## Computed band gap and effective hole mass of crystals that contain oxygen

We calculated the band gap and effective hole mass of 10 crystals that contain oxygen with optB88-vdW in VASP. The table gives the values. The calculations started from crystal structures that had been relaxed with PBE.

| crystal | structure | band gap (eV) | hole mass (mₑ) |
|---|---|---|---|
| Na2SO4 | Cmcm | 4.922 | 3.611 |
| GaCuSiO4 | Cc | 0.738 | 3.465 |
| Sc2AsPO8 | I-4m2 | 3.798 | 3.379 |
| SiGePbO6 | P2 | 1.438 | 3.103 |
| NbBiO5 | Cc | 0.684 | 2.337 |
| ZrTi3O8 | P-4m2 | 2.057 | 2.124 |
| TaNbAg2O6 | R3 | 2.091 | 1.868 |
| Sr2HfSnO6 | Fm-3m | 3.826 | 1.226 |
| Ca2TiSnO6 | P4/mmm | 1.766 | 1.191 |
| TiSnPb2O6 | Pmm2 | 1.903 | 0.638 |

The band gap ranged from 0.684 eV for NbBiO5 to 4.922 eV for Na2SO4, so these two crystals had the smallest and the largest band gap in the set. The band gap did not follow the effective hole mass in any clear way across these crystals.